For this exercise we took 15 films that contain gallium and calculated their band gap and mean nearest-neighbour distance with PBE, using GPAW. The results are in the table.

```
crystal          crystal structure                     film  band gap (eV)  mean nearest-neighbour distance (Å)
Ga2CS(11-20)                   R3m                    8.8 Å           0.70                                2.082
Ga2S3(010)                      Cc                    6.6 Å           1.97                                2.283
LiGaS2(11-20)                  R3m                    3.6 Å           3.25                                2.354
Ga2Se3(010)                      –  12 Å, Se at the surface           1.29                                2.401
GaCo(110)                CsCl type                   12.2 Å           0.00                                2.464
AlGa2As3(11-20)               P3m1                    8.1 Å           1.12                                2.472
AlGa2SbAs2(010)               Imm2                    6.3 Å           0.00                                2.525
ZnGa8Pt(010)                  C222                   11.5 Å           0.00                                2.570
GaSb(10-10)               wurtzite                    3.8 Å           1.16                                2.659
TaNbGa6(110)                  Cmme                   11.5 Å           0.00                                2.663
GaCuTe2(11-20)                R-3m                    8.1 Å           0.00                                2.670
TiGa6W(010)                   C2/m                    5.7 Å           0.00                                2.674
Ti3Al10Ga2(100)                  –  11 Å, Ga at the surface           0.00                                2.734
AlGa(10-10)                   R-3m                   10.1 Å           0.00                                2.769
LiHfGa(11-20)                P-6m2                    4.4 Å           0.00                                2.915
```

Next we compared the mean nearest-neighbour distance with the band gap. Crystals with a larger mean nearest-neighbour distance mostly had a smaller band gap, though not in every case. The trend breaks for GaSb(10-10) and GaCo(110). Although the mean nearest-neighbour distance of GaSb(10-10) is larger (2.659 Å, compared with 2.464 Å for GaCo(110)), the band gap of GaSb(10-10) is larger (1.16 eV, compared with 0.00 eV). We found a further exception when we compared Ga2Se3(010) with Ga2CS(11-20). The mean nearest-neighbour distance of Ga2Se3(010) was larger, at 2.401 Å against 2.082 Å, while its band gap was larger, at 1.29 eV against 0.70 eV. The mean nearest-neighbour distance was largest for LiHfGa(11-20) at 2.915 Å and smallest for Ga2CS(11-20) at 2.082 Å.